Below are the degree of spin polarisation near the Fermi level and density of states near the Fermi level of 8 crystals that contain cobalt. All values come from calculations with vdW-DF in SIESTA 5.4.2. Relaxation of the crystal structures had been done beforehand with PBEsol.

```
crystal     structure  degree of spin polarisation (%)  DOS within 0.2 eV of the Fermi level (states/eV per atom)
Co2Cu2Ag         R-3m                               47                                                       0.55
KYCo2O6        P4/mmm                               39                                                       0.65
KLaCo2O6       P4/mmm                               73                                                       0.69
CoNiGe           P3m1                               12                                                       0.78
CoNi2PtMo4     P4/mmm                                2                                                       0.85
CoNiSn           P3m1                               24                                                       0.86
CoPd             Pmma                               78                                                       1.10
CoRu        CsCl type                               51                                                       1.72
```

For these crystals, knowing the degree of spin polarisation near the Fermi level says little about the density of states near the Fermi level. On average, the degree of spin polarisation near the Fermi level is 13 % for the 3 crystals that contain nickel and 58 % for the rest.